Comparison of band gap, lattice parameter c and static permittivity across crystals of space group P-42_1m that contain oxygen

Listed below are the band gap, lattice parameter c and static permittivity of 7 crystals of space group P-42_1m that contain oxygen. None of the values is taken from experiment: each was calculated with PBEsol, with VASP 6.6.1 used for the runs.

```
crystal  band gap (eV)  c (Å)  static relative permittivity
HfSnO4            2.55  6.430                         18.16
HfGeO4            2.51  6.130                         24.17
ZrHfO4            3.75  6.442                         30.79
HfSiO4            3.06  5.959                         30.94
ZrGeO4            2.51  6.188                         41.88
HfTiO4            2.33  6.149                        137.21
TiGeO4            1.44  5.883                        142.19
```

The static permittivity ranges from 18.16 for HfSnO4 to 142.19 for TiGeO4. As a rule, though not without exceptions, the static permittivity is lower for those crystals whose band gap is larger.

An exception to this is found in ZrHfO4 and HfSnO4. The band gap of ZrHfO4 is larger (3.75 eV against 2.55 eV), yet its static permittivity is higher, at 30.79 compared with 18.16. Likewise, the tendency is not followed by HfSiO4 and HfGeO4. For HfSiO4, a band gap of 3.06 eV is found, against 2.51 eV for HfGeO4, while the static permittivity of HfSiO4 (30.94) is higher than that of HfGeO4 (24.17). If one element is taken down its group as in TiGeO4 142.19, ZrGeO4 41.88, HfGeO4 24.17, each step is accompanied by a fall in static permittivity.